Below are 13 point defects in crystals that contain silver. The density of states near the Fermi level and change in volume per atom in the table come from PBEsol calculations run in VASP.

```
crystal,crystal structure,defect,DOS within 0.4 eV of the Fermi level (states/eV per atom),change in volume (%)
CoCu2Ag,Pmm2,25% Li,0.80,-2.87
Ta2Al5Ag,P4/mmm,"Hg-doped, cell of 32 atoms",0.55,0.94
AlAgTe2,Pm,"Pt-doped, cell of 32 atoms",0.45,-0.81
BaAg5,P6/mmm,"3.33% Zn, −0.8% biaxial strain in the (0001) plane",0.44,-0.84
NiCuAgSn,F-43m,"Sb-doped, cell of 32 atoms",0.40,0.23
Cu2AgPt,Pmm2,6.25% Mn,0.39,0.46
LiAg3,I4/mmm,16.7% Ni,0.37,-5.97
In2Ag9Au,P4/mmm,11.1% Pt,0.32,-1.45
AgAu3,Cu3Au type,"Mg-doped, cell of 32 atoms",0.30,-0.03
Cu3Ag,P4/mmm,"16.7% Au, −2% biaxial strain in the (001) plane",0.29,5.65
Ag,R-3m,8.33% Au,0.28,0.12
Cu2AgSn,Amm2,12.5% As,0.28,-0.34
Ag3Sb,Pmmn,"25% Si, +2% biaxial strain in the (010) plane",0.26,-1.93
```

CoCu2Ag with 25% Li has the highest density of states near the Fermi level in the table at 0.80 states/eV per atom, and Ag3Sb with 25% Si the lowest density of states near the Fermi level at 0.26 states/eV per atom. There is no clear trend between the change in volume per atom and the density of states near the Fermi level here.